In the following table I have gathered the defect formation energy, outward shift of the neighbours and maximum shift of a host atom of 10 beryllium vacancies in crystals that contain beryllium, which were obtained from MACE-MPA-0 calculations carried out in MACE 0.3.16.

```
crystal,crystal structure,defect,defect formation energy (eV),mean outward shift of neighbours (Å),max. shift of a host atom (Å)
HfMnBe24,C2/m,"Be vacancy (site 1 of 10), cell of 25 atoms",1.9,0.0,0.05
Be,hcp,"Be vacancy, cell of 71 atoms",0.8,0.0,0.02
CaBe2Ge2,P4/nmm,"Be vacancy (4-fold site), cell of 29 atoms",0.7,0.0,0.10
ZrBe5,P6/mmm,"Be vacancy (8-fold site), cell of 53 atoms",1.8,0.0,0.04
Be4Se3S,P-43m,"Be vacancy, cell of 63 atoms",2.5,0.0,0.15
Be4CdSe2S3,R3m,"Be vacancy (site 2 of 4), cell of 29 atoms",3.4,0.1,0.12
BeSO4,I-4,"Be vacancy, cell of 29 atoms",7.5,0.1,0.16
BeO,wurtzite,"Be vacancy, cell of 35 atoms",8.0,0.2,0.17
Be5SO4,R3m,"Be vacancy (site 1 of 5), cell of 39 atoms",4.4,0.2,0.21
BeGeTeC,I2_12_12_1,"Be vacancy, +3% biaxial strain in the (010) plane, cell of 31 atoms",1.3,0.3,0.35
```

Of all the crystals in the table, the Be vacancy in BeGeTeC has the largest maximum shift of a host atom at 0.35 Å, while the Be vacancy in Be has the smallest maximum shift of a host atom at 0.02 Å. There is a tendency in the table for a larger maximum shift of a host atom to go together with a larger outward shift of the neighbours, even if not every crystal fits it. An example that breaks the trend is the Be vacancy in Be4Se3S, whose maximum shift of a host atom of 0.15 Å is larger than the 0.12 Å of the Be vacancy in Be4CdSe2S3, but whose outward shift of the neighbours of 0.0 Å is smaller than the 0.1 Å of the Be vacancy in Be4CdSe2S3. The defect energies refer to neutral defects, where atoms are exchanged with the pure elements.